Table of mean nearest-neighbour distance and maximum zone-centre phonon frequency without LO shift, calculated with MACE-MPA-0 in MACE, covering 8 crystals of space group I-4m2 that contain nitrogen. The column of mean atomic mass was worked out from the formulae, not calculated.

| crystal | mean nearest-neighbour distance (Å) | max. phonon at Γ, no LO shift (cm⁻¹) | mean atomic mass (u) |
|---|---|---|---|
| Ta2Al3N3O4 | 1.9885 | 938.9 | 45.7 |
| Sc2InBN4 | 1.8730 | 846.5 | 33.9 |
| AlGa2N3 | 1.9347 | 732.0 | 34.7 |
| YAl2InN4 | 2.0433 | 612.1 | 39.2 |
| Sc2AlInN4 | 2.1472 | 568.1 | 36.0 |
| VRuN | 1.9715 | 540.9 | 55.3 |
| RuWN | 2.0563 | 471.5 | 99.6 |
| AlIn2Sb2N | 2.4641 | 346.5 | 85.7 |

There is a general tendency here for a higher mean atomic mass to go with a lower maximum zone-centre phonon frequency without LO shift. The trend fails for Ta2Al3N3O4 and AlGa2N3. Although the mean atomic mass of Ta2Al3N3O4 is higher (45.7 u, against 34.7 u), its maximum zone-centre phonon frequency without LO shift is higher, at 938.9 cm⁻¹ against 732.0 cm⁻¹. Of all entries, Ta2Al3N3O4 shows the highest maximum zone-centre phonon frequency without LO shift (938.9 cm⁻¹) and AlIn2Sb2N the lowest (346.5 cm⁻¹).

Not all of these crystals need be possible to make. The calculations do not settle that, and some exist only on paper.